# Table of lattice parameter b and minimum direct gap for crystals of space group Pm that contain sulfur

Listed below are 11 crystals of space group Pm that contain sulfur with their lattice parameter b and minimum direct gap, calculated in VASP 6.6.1 at the LDA level. The mean atomic mass is taken from the formula, not calculated.

| crystal | b (Å) | mean atomic mass (u) | minimum direct gap (eV) |
|---|---|---|---|
| MgZn3Se3S | 3.95 | 61 | 1.5 |
| Mg3Cd4HgS8 | 4.06 | 61 | 1.2 |
| Ga4Se3S | 3.67 | 68 | 0.9 |
| Zn5CdHg2S8 | 3.85 | 69 | 0.9 |
| Sn2SeS3 | 3.68 | 69 | 1.0 |
| Zn5Hg3S8 | 3.86 | 74 | 0.7 |
| In4SeS3 | 3.96 | 79 | 1.3 |
| Cd8Se3S5 | 4.15 | 81 | 0.7 |
| In4Se3S | 3.94 | 91 | 0.3 |
| Cd8Se7S | 4.24 | 93 | 0.5 |
| Sn4TeSeS2 | 4.10 | 93 | 0.6 |

Ordering the crystals by mean atomic mass shows that the minimum direct gap is generally smaller where the mean atomic mass is higher. The tendency does not hold for In4SeS3 compared with Ga4Se3S. Although the mean atomic mass of In4SeS3 is higher, at 79 u against 68 u, its minimum direct gap of 1.3 eV is larger than the 0.9 eV of Ga4Se3S.